The 15 crystals that contain indium in the table come with their band gaps. These are PBE results from GPAW 26.7.0. All calculations start from structures relaxed with PBEsol. The mean atomic mass follows directly from each formula.

| crystal | mean atomic mass (u) | band gap (eV) |
|---|---|---|
| YAl2InO6 (Cm) | 35 | 3.1 |
| AlInO3 (R-3c) | 38 | 2.2 |
| AlGaIn2O6 (P-6m2) | 42 | 1.9 |
| CsRbInAgF6 (F-43m) | 56 | 1.9 |
| Al3In3As2P4 (Cm) | 58 | 1.4 |
| AlInAsP (P3m1) | 62 | 1.3 |
| Al3In2As5 (C2) | 69 | 1.0 |
| InAlSb2 (Ima2) | 96 | 0.6 |
| In4SbP3 (I-42m) | 84 | 0.3 |
| In3SbP2 (C222_1) | 88 | 0.2 |
| NbIn3N4 (Pm-3m) | 62 | 0.0 |
| Sc2In2GeSnSe8 (C222) | 82 | 0.0 |
| Ga3In3Sb3AsP2 (Pm) | 88 | 0.0 |
| InAg2Au (F222) | 132 | 0.0 |
| GaInP2 (Pmmn) | 62 | 0.0 |

3 crystals in the table contain oxygen. Their mean band gap is 2.4 eV, compared with 0.6 eV for the remaining ones. On the whole, the mean atomic mass is lower in crystals whose band gap is larger. An example against the trend: InAlSb2 has a band gap of 0.6 eV, NbIn3N4 one of 0.0 eV. The mean atomic mass of InAlSb2 is 96 u, which is higher than 62 u for NbIn3N4. PBE usually underestimates band gaps relative to measurements.